Below you find the degree of spin polarisation near the Fermi level, net spin moment per atom, density of states near the Fermi level and Fermi velocity for 9 crystals of two elements. The numbers are calculated values. We used PBE in SIESTA 5.4.2. The crystal structures were relaxed beforehand with a different method, PBEsol.

```
crystal  structure  degree of spin polarisation (%)  net moment per atom (μB)  DOS within 0.2 eV of the Fermi level (states/eV per atom)  mean Fermi velocity (×10⁵ m/s)
CoPt     CsCl type                             85.1                       1.1                                                       1.62                             2.4
FePt     CsCl type                             80.5                       1.7                                                       1.35                             3.2
FeNi     CsCl type                             79.5                       1.8                                                       1.55                             2.7
Mn3Sn       I4/mmm                             68.7                       0.3                                                       0.57                             2.7
CoPt       WC type                             64.1                       1.1                                                       0.96                             3.8
CoAg        P4/nmm                             57.4                       0.8                                                       0.74                             3.9
FeCo      I4_1/amd                             54.4                       2.1                                                       1.03                             2.9
Co2W        I4/mmm                             38.4                       0.8                                                       1.24                             2.9
MnZn     CsCl type                             34.4                       1.4                                                       0.49                             2.9
```

- The highest degree of spin polarisation near the Fermi level belongs to CoPt (CsCl type) (85.1 %). The lowest degree of spin polarisation near the Fermi level belongs to MnZn (34.4 %).
- Compare the density of states near the Fermi level with the degree of spin polarisation near the Fermi level. On the whole, a higher density of states near the Fermi level comes with a higher degree of spin polarisation near the Fermi level.
- Take Co2W and Mn3Sn. The density of states near the Fermi level of Co2W is higher, 1.24 states/eV per atom against 0.57 states/eV per atom. But its degree of spin polarisation near the Fermi level is lower, 38.4 % against 68.7 %.
- Among the crystals that contain platinum, 3 in all, the mean degree of spin polarisation near the Fermi level is 76.6 %. Among the others it is 55.5 %.